Calculated density and mean nearest-neighbour distance for crystals of space group P3m1

For this exercise we calculated the density and mean nearest-neighbour distance of 8 crystals of space group P3m1 with LDA, using Quantum ESPRESSO 7.5, and collected the results in the table. The column with the mean atomic mass comes straight from the formula, not from the calculations.

| crystal | density (g/cm³) | mean atomic mass (u) | mean nearest-neighbour distance (Å) |
|---|---|---|---|
| MoSi2C3 | 4.787 | 31.4 | 1.896 |
| MgZn2O3 | 4.933 | 33.8 | 1.945 |
| Zn2CdO3 | 6.383 | 48.5 | 1.967 |
| Al2InAsP4 | 3.547 | 46.0 | 2.370 |
| ReWSeS3 | 8.693 | 90.9 | 2.401 |
| W2SeS3 | 8.487 | 90.5 | 2.410 |
| Ge7Sn | 5.532 | 78.4 | 2.458 |
| Hg2TeS | 8.052 | 140.2 | 2.617 |

Compare the mean nearest-neighbour distance with the mean atomic mass: where one is larger, the other is usually higher too. Ge7Sn and ReWSeS3 go against this. The mean nearest-neighbour distance is larger for Ge7Sn (2.458 Å) than for ReWSeS3 (2.401 Å), whereas the mean atomic mass of Ge7Sn, 78.4 u, is lower than that of ReWSeS3, 90.9 u. No crystal in the table exceeds Hg2TeS in mean nearest-neighbour distance (2.617 Å), and none falls below MoSi2C3 (1.896 Å). With LDA, volumes are usually a little smaller than measured, so the densities are a little too high.